# Crystals of four elements: effective electron mass and minimum direct gap

Quantum ESPRESSO 7.5 calculations with PBE gave the effective electron mass and minimum direct gap of the 7 crystals of four elements set out in the table. The geometries used here come from an earlier relaxation with r2SCAN. No calculation was needed for the mean atomic mass, which is fixed by the formula.

<table>
<tr><th>crystal</th><th>structure</th><th>mean atomic mass (u)</th><th>electron mass (mₑ)</th><th>minimum direct gap (eV)</th></tr>
<tr><td>ZrSiN2O</td><td>Cc</td><td>33</td><td>2.23</td><td>3.395</td></tr>
<tr><td>AlB2PN2</td><td>P3m1</td><td>18</td><td>0.41</td><td>1.308</td></tr>
<tr><td>SiGeN2O</td><td>Cc</td><td>29</td><td>0.44</td><td>3.959</td></tr>
<tr><td>LaNbPb2O6</td><td>Pmm2</td><td>74</td><td>0.41</td><td>2.094</td></tr>
<tr><td>Y2ScAlO6</td><td>P4/mmm</td><td>35</td><td>0.50</td><td>2.425</td></tr>
<tr><td>ScAlBi2O6</td><td>P4/mmm</td><td>59</td><td>0.17</td><td>1.078</td></tr>
<tr><td>GaB2PN2</td><td>P3m1</td><td>25</td><td>0.33</td><td>0.834</td></tr>
</table>

Taken across the table, the crystals with the larger effective electron mass mostly show the larger minimum direct gap too. Compare ZrSiN2O and SiGeN2O. Although ZrSiN2O has the larger effective electron mass (2.23 mₑ, with 0.44 mₑ for SiGeN2O), its minimum direct gap is smaller, at 3.395 eV against 3.959 eV. For effective electron mass, the extremes are ZrSiN2O at 2.23 mₑ and ScAlBi2O6 at 0.17 mₑ, the former being the largest and the latter the smallest in the set.